**The volume per atom and density of crystals of space group P-6m2**

The table below gives the volume per atom and density of 11 crystals of space group P-6m2, calculated with vdW-DF-cx in VASP 6.6.1. Do not confuse the mean atomic mass with the calculated values. It is taken from the formula.

| crystal | volume per atom (Å³) | mean atomic mass (u) | density (g/cm³) |
|---|---|---|---|
| AgAu2Sn | 21.301 | 155 | 12.09 |
| Ag2AuSn | 18.918 | 133 | 11.66 |
| In2AuSn | 23.928 | 136 | 9.46 |
| Zr2HfNbN4 | 11.395 | 64 | 9.29 |
| HfNbV2N4 | 9.712 | 54 | 9.18 |
| HfTi2NbN4 | 10.208 | 53 | 8.60 |
| TiTaSe4 | 20.967 | 91 | 7.19 |
| ZnSnN2 | 14.739 | 53 | 5.97 |
| ZnGeN2 | 12.799 | 42 | 5.38 |
| ZnSiN2 | 11.535 | 30 | 4.37 |
| NaZnCO3F | 11.401 | 24 | 3.48 |

Of all the crystals listed, AgAu2Sn has the highest density (12.09 g/cm³) and NaZnCO3F the lowest (3.48 g/cm³). On the whole, mean atomic mass and density move in the same direction here. Crystals with a higher mean atomic mass mostly show a higher density. A counterexample is TiTaSe4, which has a higher mean atomic mass than HfNbV2N4 (91 u against 54 u) and still a density that is lower (7.19 g/cm³ against 9.18 g/cm³). The comparison of TiTaSe4 and HfNbV2N4 shows that mass alone does not set the density. TiTaSe4 has the heavier atoms, yet its volume per atom of 20.967 Å³ exceeds the 9.712 Å³ of HfNbV2N4 by enough to make TiTaSe4 the less dense crystal. Consider ZnSiN2 4.37 g/cm³, ZnGeN2 5.38 g/cm³, ZnSnN2 5.97 g/cm³. One element is replaced by the next one down its group each time, and each time the density goes up.